Calculated values of mean nearest-neighbour distance, formation energy and density across crystals that contain silicon

For 15 crystals that contain silicon, the mean nearest-neighbour distance, formation energy and density were calculated with PBE using the unnamed plane-wave code, and the results are collected in the table below. The mean atomic mass is derived from the formula alone and is included for reference.

```
crystal      structure  mean nearest-neighbour distance (Å)  formation energy (eV/atom)  mean atomic mass (u)  density (g/cm³)
ZnSiO3          Pmn2_1                                1.669                       -2.07                    28            3.311
Li6WSiO8         P-42m                                1.840                       -2.01                    24            2.072
Mg2ZnSi3N6          Cm                                1.790                       -0.69                    24            3.567
NiPdPt2Si4          Pm                                2.392                       -0.58                    83            9.541
Ti2Si3Ge            C2                                2.568                       -0.50                    42            4.769
ZrTi2VSi4         Pmm2                                2.575                       -0.46                    44            4.690
TiNi2PtSi4          Pm                                2.361                       -0.43                    59            7.011
Hf4TiTa3Si8       Pmm2                                2.638                       -0.37                    96            9.423
Ni4PtSi10         Immm                                2.370                       -0.36                    47            5.595
ZrTaMo2Si4        Pmm2                                2.562                       -0.21                    72            7.500
Ge2SiN4            R3m                                1.882                       -0.19                    33            5.651
SiSn3S8           Pmmm                                2.471                       -0.17                    53            3.881
Si2GeSn3N8          Pm                                1.847                       -0.08                    43            5.038
Si3Ge5Sn2          R3m                                2.475                        0.08                    68            4.539
SiGe5Pb4          Imm2                                2.653                        0.25                   122            6.557
```

As a rule, though not in every case, the mean nearest-neighbour distance is larger where the mean atomic mass is higher. The tendency does not hold for NiPdPt2Si4 and ZrTi2VSi4. The mean atomic mass is 83 u for NiPdPt2Si4 and 44 u for ZrTi2VSi4, while the mean nearest-neighbour distance is 2.392 Å and 2.575 Å respectively, so the mean nearest-neighbour distance of NiPdPt2Si4 is smaller. At 2.653 Å, the mean nearest-neighbour distance of SiGe5Pb4 is the largest in the set. At the other end, ZnSiO3 has a mean nearest-neighbour distance of 1.669 Å.